Calculations with HSE06@PBE in GPAW 26.7.0 were carried out for 8 crystals that contain oxygen. The resulting minimum direct gaps are summarized in the table. The calculations were carried out on structures that had already been relaxed with PBEsol. The column of mean atomic masses is given by the formula of each crystal rather than by the calculations.

```
crystal	structure	minimum direct gap (eV)	mean atomic mass (u)
TaNbBi2O8	Pm	4.1	68.3
SrZr2PbO6	Amm2	5.1	57.3
SiBi12O20	I23	4.0	86.5
ZrSiO4	Pmc2_1	6.9	30.6
WPbO5	Pm	2.3	67.3
TaSbO5	P2/m	3.3	54.7
Y2O3	Ia-3	5.8	45.2
BaSrZr2O6	Imm2	5.5	50.3
```

Values of the minimum direct gap range from 2.3 eV for WPbO5 to 6.9 eV for ZrSiO4. In most cases, the mean atomic mass is lower where the minimum direct gap is larger. The tendency does not hold for TaNbBi2O8 and TaSbO5. With a minimum direct gap of 4.1 eV, TaNbBi2O8 exceeds TaSbO5 (3.3 eV), but its mean atomic mass, 68.3 u, is higher than that of TaSbO5, 54.7 u. The tendency is also broken by SiBi12O20 and WPbO5. The minimum direct gap of SiBi12O20 (4.0 eV) is larger than that of WPbO5 (2.3 eV), but the mean atomic mass of SiBi12O20 (86.5 u) is higher than the 67.3 u reported for WPbO5. For the remaining crystals the mean minimum direct gap is 3.9 eV, whereas for the 3 crystals that contain zirconium it is 5.8 eV.